Here are shear modulus, bulk modulus, mean nearest-neighbour distance and density for 8 crystals of space group P-43m. Every value was calculated with PET-OMat-S, using UPET 0.3.1.

```
crystal,shear modulus (GPa),bulk modulus (GPa),mean nearest-neighbour distance (Å),density (g/cm³)
Ge3C5,185,201.5,1.7794,5.574
V4Co4Si3Sn,86,174.2,2.3616,6.348
Mg4MoN4,78,129.4,2.0967,3.582
Zr4Ni3PdSn4,66,120.7,2.6781,7.790
Zr3HfPt4Ge4,57,142.0,2.6773,10.626
Ga3InP4,42,68.9,2.4198,4.186
Si3Bi4,16,35.6,2.7541,6.740
Na3AgI4,2,13.2,2.9653,3.283
```

Of all entries, Na3AgI4 shows the largest mean nearest-neighbour distance, 2.9653 Å, and Ge3C5 the smallest, 1.7794 Å. In general, a higher shear modulus goes with a smaller mean nearest-neighbour distance in this table. Against the tendency, Zr4Ni3PdSn4 and Ga3InP4 stand the other way round in mean nearest-neighbour distance: Zr4Ni3PdSn4 has the higher shear modulus (66 GPa vs. 42 GPa), but a mean nearest-neighbour distance of 2.6781 Å, which is larger than 2.4198 Å.